Table of density and mean nearest-neighbour distance for crystals that contain aluminium

I calculated the density and mean nearest-neighbour distance of 7 crystals that contain aluminium with PET-MAD-S 1.6, using UPET 0.3.1, and collected the results in the table below. The mean atomic mass follows from the chemical formula alone, so it is not a computed result.

```json
[
  {"crystal": "AlBP2", "structure": "Cm", "density (g/cm³)": 2.4, "mean nearest-neighbour distance (Å)": 2.050, "mean atomic mass (u)": 25},
  {"crystal": "Al3GaS6", "structure": "Cm", "density (g/cm³)": 3.0, "mean nearest-neighbour distance (Å)": 2.286, "mean atomic mass (u)": 34},
  {"crystal": "Al7As5P2", "structure": "R3m", "density (g/cm³)": 3.3, "mean nearest-neighbour distance (Å)": 2.421, "mean atomic mass (u)": 45},
  {"crystal": "AlGa3As2P2", "structure": "R3m", "density (g/cm³)": 4.3, "mean nearest-neighbour distance (Å)": 2.391, "mean atomic mass (u)": 56},
  {"crystal": "Al8CoCu3", "structure": "C2", "density (g/cm³)": 4.5, "mean nearest-neighbour distance (Å)": 2.455, "mean atomic mass (u)": 39},
  {"crystal": "InAlSb2", "structure": "R3m", "density (g/cm³)": 5.0, "mean nearest-neighbour distance (Å)": 2.708, "mean atomic mass (u)": 96},
  {"crystal": "AlCu", "structure": "P2/m", "density (g/cm³)": 5.7, "mean nearest-neighbour distance (Å)": 2.549, "mean atomic mass (u)": 45}
]
```

The mean nearest-neighbour distance is largest for InAlSb2, at 2.708 Å, and smallest for AlBP2, at 2.050 Å. As a rule, the density is higher where the mean nearest-neighbour distance is larger, though not in every case. Compare Al7As5P2 with AlGa3As2P2. With 2.421 Å against 2.391 Å, Al7As5P2 has a larger mean nearest-neighbour distance, yet its density of 3.3 g/cm³ is lower than the 4.3 g/cm³ of AlGa3As2P2.